Computed densities across crystals of space group P2_1/m

For 16 crystals of space group P2_1/m, the densities were calculated with PBE using the unnamed plane-wave code, and the results are collected in the following table. Derived from the formula alone, the mean atomic mass is not a calculated result.

| crystal | density (g/cm³) | mean atomic mass (u) |
|---|---|---|
| H | 0.5 | 1.01 |
| C | 1.8 | 12.01 |
| Na | 1.0 | 22.99 |
| ZrO3 | 4.4 | 34.81 |
| SnO3 | 5.3 | 41.68 |
| Si2Ge | 4.1 | 42.93 |
| HfO3 | 7.2 | 56.62 |
| Ga | 6.0 | 69.72 |
| HfO2 | 9.8 | 70.16 |
| AlRu4 | 10.3 | 86.25 |
| SnPbO2 | 7.3 | 89.48 |
| TiRu4 | 10.6 | 90.43 |
| PtMoGe4 | 9.4 | 96.92 |
| AlAu | 10.6 | 111.98 |
| ZrPdTe3 | 7.3 | 116.09 |
| Bi | 9.5 | 208.98 |

A tendency can be seen for the density to be higher in crystals whose mean atomic mass is higher. Against this trend, ZrPdTe3 has a higher mean atomic mass than AlRu4 (116.09 u and 86.25 u), but a density that is lower, 7.3 g/cm³ as opposed to 10.3 g/cm³. The lower density of ZrPdTe3 compared with AlRu4, in spite of its heavier atoms, comes from the larger space each atom takes up. With a volume per atom of 26.5 Å³ against 13.9 Å³, the volume term outweighs the mass term.

With PBE, calculated volumes are usually a little too large, and the densities correspondingly a little too low.